The table holds calculated band gaps for 8 crystals of space group C2/m. The method was HSEsol, and the program was VASP. All structures were first relaxed. This was done with LDA. The mean atomic mass does not come from the calculations. It is found from the formula alone.

```
crystal   mean atomic mass (u)  band gap (eV)
SiGe4                       64            0.9
CrAuO2                      70            2.0
ScInN2                      47            2.6
Ti3SnO8                     33            3.2
LiCrO2                      23            4.4
NaCrO2                      27            4.6
In2Si2O7                    36            4.9
Sc2Si2O7                    23            6.5
```

Sc2Si2O7 has the largest band gap in the table, 6.5 eV. The smallest band gap belongs to SiGe4, with 0.9 eV. The mean atomic mass and the band gap mostly move in opposite ways. A crystal with a higher mean atomic mass usually has a smaller band gap. The trend fails for In2Si2O7 and LiCrO2. Their mean atomic mass values are 36 u and 23 u. Their band gap values are 4.9 eV and 4.4 eV. The band gap of In2Si2O7 is larger, although its mean atomic mass is higher.